Here we collect maximum gap near the Fermi level and distance to the site's neighbours of 8 indium-doped crystals, each value calculated with PBE using VASP.

| crystal | crystal structure | defect | max. gap near the Fermi level (eV) | mean distance to neighbours (Å) |
|---|---|---|---|---|
| Zn2Cd3HgS6 | Cm | In-doped, cell of 36 atoms | 0.8 | 2.520 |
| MgZnSe2 | R-3m | In-doped, cell of 28 atoms | 0.2 | 2.797 |
| HfSn3O8 | P2/m | In-doped, cell of 24 atoms | 1.6 | 2.168 |
| SiGeO4 | Cmmm | In-doped, +1.6% biaxial strain in the (001) plane, cell of 24 atoms | 2.5 | 2.077 |
| CoIrCl6 | – | In-doped, sheet, cell of 32 atoms | 0.9 | 2.545 |
| SiC | zinc blende | In-doped, cell of 32 atoms | 1.4 | 2.151 |
| CdPb2SeS2 | P3m1 | In-doped, cell of 24 atoms | 0.3 | 2.880 |
| CdS | wurtzite | In-doped, −0.8% biaxial strain in the (0001) plane, cell of 36 atoms | 1.0 | 2.572 |

In-doped SiGeO4 has the largest maximum gap near the Fermi level in the table, at 2.5 eV, and In-doped MgZnSe2 the smallest, at 0.2 eV. The table shows the maximum gap near the Fermi level mostly running against the distance to the site's neighbours: larger distance to the site's neighbours, smaller maximum gap near the Fermi level. Compare In-doped CdS with In-doped Zn2Cd3HgS6: the distance to the site's neighbours of In-doped CdS is larger (2.572 Å against 2.520 Å), and still its maximum gap near the Fermi level is larger, at 1.0 eV against 0.8 eV.